# Calculated band gap and effective electron mass for crystals that contain boron

This section reports calculated band gap and effective electron mass for 10 crystals that contain boron. All values come from r2SCAN+rVV10 calculations carried out in VASP. Structural relaxation was carried out separately, with PBE+D3(BJ), before the present calculations were run.

```
crystal    structure  band gap (eV)  electron mass (mₑ)
Al2GaBN4          Cm            3.4               0.379
AlGa2B3N6        P-6            3.1               0.495
GaBPN          P-6m2            1.1               0.245
AlB7As8         Imm2            0.6               0.335
Al2InBN4          Cm            1.9               0.329
AlB3P2N2        Pmm2            0.8               0.477
Al2BAsN4          Cm            0.9               1.105
AlIn2B3N6        P-6            2.4               0.626
GaB5Sb3N3         C2            0.6               0.539
GaBP2            R3m            0.5               0.309
```

Of the crystals listed, Al2BAsN4 has the largest effective electron mass, at 1.105 mₑ, and GaBPN the smallest effective electron mass, at 0.245 mₑ. There is no evident trend linking the effective electron mass to the band gap across these entries.